Here we summarize r2SCAN calculations in the unnamed plane-wave code of the volume per atom, electron–phonon coupling constant and density for 13 crystals of space group P4/mmm. Note that the mean atomic mass comes from the formula alone, not from the calculations.

| crystal | volume per atom (Å³) | electron–phonon coupling λ | density (g/cm³) | mean atomic mass (u) |
|---|---|---|---|---|
| Ti5Al4Cu | 15.6 | 0.329 | 4.36 | 41.1 |
| MgZr2Ti | 21.6 | 0.621 | 4.88 | 63.7 |
| TiAl2Co | 13.6 | 0.258 | 4.91 | 40.2 |
| TaAl6Cu | 15.2 | 0.851 | 5.54 | 50.8 |
| NbAl3Ni2 | 13.3 | 0.284 | 6.05 | 48.5 |
| Al3Co2Ru | 12.0 | 0.171 | 6.92 | 50.0 |
| NbAlMo2 | 16.1 | 0.661 | 8.03 | 77.9 |
| Al4CuRh5 | 13.1 | 0.135 | 8.70 | 68.6 |
| ZnNi | 11.6 | 0.126 | 8.91 | 62.0 |
| AlCuRh2 | 12.9 | 0.268 | 9.52 | 74.1 |
| TaCo2Cu | 12.0 | 0.069 | 12.49 | 90.6 |
| Ta5Mo3 | 17.0 | 0.657 | 14.59 | 149.1 |
| CoW | 12.9 | 0.264 | 15.69 | 121.4 |

If you sort the crystals by volume per atom, the electron–phonon coupling constant mostly increases along with it, though a few crystals break the pattern. Compare MgZr2Ti and TaAl6Cu. The volume per atom is larger for MgZr2Ti (21.6 Å³ against 15.2 Å³), but the electron–phonon coupling constant of MgZr2Ti is smaller (0.621 against 0.851), contrary to the trend. The electron–phonon coupling constant is largest for TaAl6Cu, with 0.851, and smallest for TaCo2Cu, with 0.069. The mean electron–phonon coupling constant is 0.191 for the 4 crystals that contain cobalt and 0.437 for all others.